Values: defect formation energy, outward shift of the neighbours and maximum shift of a host atom of 9 chromium vacancies, obtained from MACE-MPA-0 calculations run in MACE.

```
crystal    crystal structure                               defect  defect formation energy (eV)  mean outward shift of neighbours (Å)  max. shift of a host atom (Å)
NbCr2            cubic Laves         Cr vacancy, cell of 23 atoms                           2.7                                   0.0                           0.04
Cr3Si                  Pm-3n         Cr vacancy, cell of 31 atoms                           1.6                                   0.0                           0.05
TiCrC2                  R-3m         Cr vacancy, cell of 27 atoms                           4.6                                   0.1                           0.07
Cr3Ge                  Pm-3n         Cr vacancy, cell of 31 atoms                           1.4                                   0.0                           0.08
Cr3Fe3Ge2              P-6m2         Cr vacancy, cell of 23 atoms                           0.7                                   0.0                           0.09
Cr2FeS4               spinel         Cr vacancy, cell of 27 atoms                           2.0                                   0.1                           0.11
Cr2CdSe4              spinel         Cr vacancy, cell of 27 atoms                           2.7                                   0.1                           0.11
HfTiCrN3                Imm2         Cr vacancy, cell of 29 atoms                          -0.2                                   0.1                           0.14
CrGeTe3                    –  Cr vacancy, sheet, cell of 29 atoms                           1.7                                   0.2                           0.22
```

The outward shift of the neighbours mostly rises with the maximum shift of a host atom: a larger maximum shift of a host atom tends to come with a larger outward shift of the neighbours. The Cr vacancy in Cr3Fe3Ge2 goes against this: its maximum shift of a host atom is larger than that of the Cr vacancy in TiCrC2 (0.09 Å against 0.07 Å), yet its outward shift of the neighbours is smaller (0.0 Å against 0.1 Å). The Cr vacancy in CrGeTe3 has the largest maximum shift of a host atom in the table, 0.22 Å, and the Cr vacancy in NbCr2 the smallest, 0.04 Å. Defect energies are for neutral defects, with atoms exchanged with the pure elements.